# Crystals of space group Pmm2 that contain sulfur: lattice parameter a and density

The table below lists the lattice parameter a and density of 10 crystals of space group Pmm2 that contain sulfur, all calculated with optB88-vdW in SIESTA.

| crystal | a (Å) | density (g/cm³) |
|---|---|---|
| Ni2SCl2O | 3.191 | 3.98 |
| Ge4Se3S | 4.054 | 4.93 |
| Cd4TeSe2S | 4.415 | 5.27 |
| Zn4Se3S | 3.640 | 5.40 |
| Ni2SI2O | 3.588 | 5.52 |
| Sn4Se3S | 4.274 | 5.63 |
| Cd4Se3S | 3.874 | 6.21 |
| CdHg3Te3S | 4.533 | 7.17 |
| CoBiSO2 | 3.610 | 7.25 |
| W2Se3S | 3.318 | 8.48 |

A plot of the lattice parameter a against the density would show the points scattered without a clear trend. Compare CdHg3Te3S and CoBiSO2: their density is almost the same (7.17 g/cm³ and 7.25 g/cm³), but their lattice parameter a clearly differs, 4.533 Å against 3.610 Å.

These results do not establish that every crystal listed can be made, and some of them exist only on paper.